## Band gaps in a set of crystals of space group Pm-3m that contain selenium

What follows is a table of band gaps for 10 crystals of space group Pm-3m that contain selenium, computed with LDA in PySCF. The crystal structures had been relaxed with PBEsol before these calculations. Mean atomic masses are taken from the formulas rather than calculated.

```json
[
  {"crystal": "Pb4TeSe3", "mean atomic mass (u)": 149.16, "band gap (eV)": 0.000},
  {"crystal": "Pb4Te3Se", "mean atomic mass (u)": 161.32, "band gap (eV)": 0.000},
  {"crystal": "SnPb3Se4", "mean atomic mass (u)": 132.02, "band gap (eV)": 0.000},
  {"crystal": "Sn3PbSe4", "mean atomic mass (u)": 109.90, "band gap (eV)": 0.000},
  {"crystal": "Sr4SeS3", "mean atomic mass (u)": 65.70, "band gap (eV)": 2.496},
  {"crystal": "SrCa3Se4", "mean atomic mass (u)": 65.47, "band gap (eV)": 1.960},
  {"crystal": "Sr4SeO3", "mean atomic mass (u)": 59.68, "band gap (eV)": 2.561},
  {"crystal": "Sr4Se3O", "mean atomic mass (u)": 75.42, "band gap (eV)": 2.053},
  {"crystal": "Sr3CaSe4", "mean atomic mass (u)": 77.35, "band gap (eV)": 2.147},
  {"crystal": "Sn4SeS3", "mean atomic mass (u)": 81.25, "band gap (eV)": 0.000}
]
```

Crystals with a higher mean atomic mass mostly have a smaller band gap, though not in every case. An exception shows up with Sr3CaSe4, whose mean atomic mass of 77.35 u is higher than that of SrCa3Se4 (65.47 u). Its band gap, 2.147 eV, is nonetheless larger than the 1.960 eV of SrCa3Se4. Mean band gap: 2.243 eV for the 5 crystals that contain strontium, 0.000 eV for all the others.